# Computed values of ionisation energy and mean nearest-neighbour distance for single layers

The 8 single layers in the table below are compared by their ionisation energy and mean nearest-neighbour distance, which were computed with VASP at the SCAN level.

| crystal | ionisation energy (eV) | mean nearest-neighbour distance (Å) |
|---|---|---|
| SnO | 5.652 | 2.113 |
| BeAl2S4 | 5.384 | 2.228 |
| MgAl2S4 | 5.569 | 2.257 |
| CaAl2S4 | 5.607 | 2.289 |
| ScAlCl6 | 8.427 | 2.347 |
| WS2 | 5.926 | 2.397 |
| ZnCl2 | 8.173 | 2.455 |
| PbBi2Se4 | 6.133 | 2.940 |

There is a tendency in the table for a larger mean nearest-neighbour distance to go together with a higher ionisation energy, even if not every crystal fits it. MgAl2S4 does not follow this trend, however: its mean nearest-neighbour distance is larger than that of SnO (2.257 Å against 2.113 Å), yet its ionisation energy, 5.569 eV, is lower than the 5.652 eV of SnO.

This is not the only exception, as the values for PbBi2Se4 and ScAlCl6 show too: at 2.940 Å, the mean nearest-neighbour distance of PbBi2Se4 is larger than the 2.347 Å of ScAlCl6, but the ionisation energy of PbBi2Se4, 6.133 eV, is lower than the 8.427 eV of ScAlCl6. A mean ionisation energy of 5.622 eV is found for the 4 crystals that contain sulfur, against 7.096 eV for all the others. At 8.427 eV, the ionisation energy of ScAlCl6 is the highest in the table, whereas BeAl2S4 has the lowest ionisation energy, with 5.384 eV.